### Minimum direct gaps for a set of crystals of four elements

For 15 crystals of four elements I calculated the minimum direct gaps with HSEsol, running the calculations in VASP. The table lists the results. All structures come from an earlier relaxation with PBE, and I used them as they were. Note on the mean atomic mass: it is derived from the formula, not from the calculations.

| crystal | structure | minimum direct gap (eV) | mean atomic mass (u) |
|---|---|---|---|
| BaCaTi2O6 | P4mm | 3.912 | 37 |
| Ba2SrTi3O9 | Pm | 4.164 | 43 |
| BaSrTi2O6 | Cm | 4.018 | 42 |
| KBa4Sb3O | I4/mcm | 1.649 | 108 |
| Tl2SnPbI6 | P4/m | 1.583 | 150 |
| La2ZrS2N2 | P-6m2 | 1.078 | 66 |
| ZrHf2TiO8 | P-42m | 5.038 | 52 |
| ZrHf2GeO8 | Pmm2 | 2.152 | 54 |
| TaNb2VO10 | P1 | 2.942 | 41 |
| Na2SnI3Br3 | Fmm2 | 1.355 | 87 |
| Ba2SrTi3O9 | P4mm | 3.803 | 43 |
| MgZn5Cd2Se8 | P3m1 | 1.780 | 75 |
| LuScB2O6 | R-3 | 6.485 | 34 |
| Ba3Ti2PbO9 | Amm2 | 2.811 | 57 |
| ScAl2GaN4 | Cm | 4.340 | 28 |

I find the largest minimum direct gap for LuScB2O6 (6.485 eV) and the smallest minimum direct gap for La2ZrS2N2 (1.078 eV). The mean atomic mass and the minimum direct gap tend to run against each other: where the mean atomic mass is higher, the minimum direct gap is mostly smaller.

This does not hold for ZrHf2TiO8 and BaCaTi2O6: ZrHf2TiO8 has the higher mean atomic mass of the two, 52 u against 37 u, and still the larger minimum direct gap, 5.038 eV against 3.912 eV. The mean minimum direct gap comes to 3.697 eV over the 10 crystals that contain oxygen, and to 2.027 eV over all others. Not every crystal here is known to be makeable. The calculations do not settle this, and some of the structures exist only on paper.